Volume per atom and density for a set of crystals that contain oxygen

We calculated the volume per atom and density of 13 crystals that contain oxygen with PBE. The runs were done in VASP. The table shows the results. The mean atomic mass is not a calculated result. It follows from the formula.

| crystal | structure | mean atomic mass (u) | volume per atom (Å³) | density (g/cm³) |
|---|---|---|---|---|
| B5O | P6/mmm | 11.7 | 7.13 | 2.7 |
| NiO2 | C2/m | 30.2 | 11.12 | 4.5 |
| NbNO3 | R-3c | 31.0 | 10.64 | 4.8 |
| CaRu2O5 | P4/mmm | 40.3 | 13.29 | 5.0 |
| Cu3O2 | Pm-3m | 44.5 | 11.58 | 6.4 |
| Zn2CdO3 | P3m1 | 48.5 | 13.80 | 5.8 |
| Ga2GeO2 | P-3m1 | 48.8 | 13.95 | 5.8 |
| Zr3O2 | P-3m1 | 61.1 | 16.28 | 6.2 |
| BiO3 | P4_132 | 64.2 | 18.75 | 5.7 |
| CeHf3O8 | Pm-3m | 67.0 | 11.51 | 9.7 |
| Ho2O | P4_2/nmc | 115.3 | 24.18 | 7.9 |
| W2O | P3m1 | 127.9 | 14.88 | 14.3 |
| Hg5O3 | Im-3m | 131.4 | 17.01 | 12.8 |

Crystals with a higher mean atomic mass mostly have a larger volume per atom. One exception is CeHf3O8. It has a higher mean atomic mass than Zn2CdO3 (67.0 u against 48.5 u), but a smaller volume per atom (11.51 Å³ against 13.80 Å³). The trend likewise fails for W2O and BiO3. With 127.9 u, W2O has a higher mean atomic mass than BiO3 at 64.2 u. But W2O has a smaller volume per atom: 14.88 Å³ against 18.75 Å³. The volume per atom is largest for Ho2O (24.18 Å³) and smallest for B5O (7.13 Å³).